### Computed defect formation energy and outward shift of the neighbours for magnesium vacancies

This table covers 11 magnesium vacancies. The defect formation energy and outward shift of the neighbours shown for each were computed with r2SCAN, and the runs were done in the unnamed plane-wave code.

```json
[
  {"crystal": "MgF2", "crystal structure": "rutile", "defect": "Mg vacancy, cell of 23 atoms", "defect formation energy (eV)": 14.00, "mean outward shift of neighbours (Å)": 0.166},
  {"crystal": "Mg2HfGeO6", "crystal structure": "R3", "defect": "Mg vacancy (site 2 of 2), cell of 39 atoms", "defect formation energy (eV)": 9.50, "mean outward shift of neighbours (Å)": 0.111},
  {"crystal": "MgZnCdO3", "crystal structure": "P3m1", "defect": "Mg vacancy (site 1 of 2), cell of 35 atoms", "defect formation energy (eV)": 8.63, "mean outward shift of neighbours (Å)": 0.406},
  {"crystal": "Mg3Cd3Te2S4", "crystal structure": "Pm", "defect": "Mg vacancy (site 1 of 3), cell of 23 atoms", "defect formation energy (eV)": 4.98, "mean outward shift of neighbours (Å)": -0.033},
  {"crystal": "Mg4ZnHgSe2S4", "crystal structure": "Cm", "defect": "Mg vacancy (site 3 of 4), cell of 23 atoms", "defect formation energy (eV)": 4.75, "mean outward shift of neighbours (Å)": 0.261},
  {"crystal": "NaMgAs", "crystal structure": "P4/nmm", "defect": "Mg vacancy, cell of 47 atoms", "defect formation energy (eV)": 3.44, "mean outward shift of neighbours (Å)": 0.111},
  {"crystal": "MgAl2Cu", "crystal structure": "Cmcm", "defect": "Mg vacancy, cell of 31 atoms", "defect formation energy (eV)": 1.42, "mean outward shift of neighbours (Å)": -0.022},
  {"crystal": "Mg2Ga3Ru", "crystal structure": "R-3m", "defect": "Mg vacancy, cell of 23 atoms", "defect formation energy (eV)": 1.30, "mean outward shift of neighbours (Å)": -0.021},
  {"crystal": "LiMg14Zr", "crystal structure": "Amm2", "defect": "Mg vacancy (site 1 of 7), cell of 31 atoms", "defect formation energy (eV)": 0.89, "mean outward shift of neighbours (Å)": -0.023},
  {"crystal": "LiMg14Sn", "crystal structure": "Amm2", "defect": "Mg vacancy (site 6 of 7), cell of 31 atoms", "defect formation energy (eV)": 0.74, "mean outward shift of neighbours (Å)": -0.036},
  {"crystal": "YMgAg", "crystal structure": "P-62m", "defect": "Mg vacancy (9-fold site), cell of 26 atoms", "defect formation energy (eV)": 0.58, "mean outward shift of neighbours (Å)": -0.240}
]
```

The outward shift of the neighbours spans from -0.240 Å for the Mg vacancy in YMgAg to 0.406 Å for the Mg vacancy in MgZnCdO3. On the whole, a higher defect formation energy goes with a larger outward shift of the neighbours, but not in every case.

The trend does not hold for the Mg vacancy in Mg3Cd3Te2S4 and the Mg vacancy in Mg2Ga3Ru. With 4.98 eV against 1.30 eV, the Mg vacancy in Mg3Cd3Te2S4 has the higher defect formation energy, and still its outward shift of the neighbours, at -0.033 Å, is smaller than that of the Mg vacancy in Mg2Ga3Ru, at -0.021 Å. A second exception is the Mg vacancy in Mg2HfGeO6 against the Mg vacancy in Mg4ZnHgSe2S4: the Mg vacancy in Mg2HfGeO6 has the higher defect formation energy (9.50 eV against 4.75 eV), yet its outward shift of the neighbours of 0.111 Å is smaller than the 0.261 Å of the Mg vacancy in Mg4ZnHgSe2S4. For the defect energies, the defects are neutral and atoms are exchanged with the pure elements.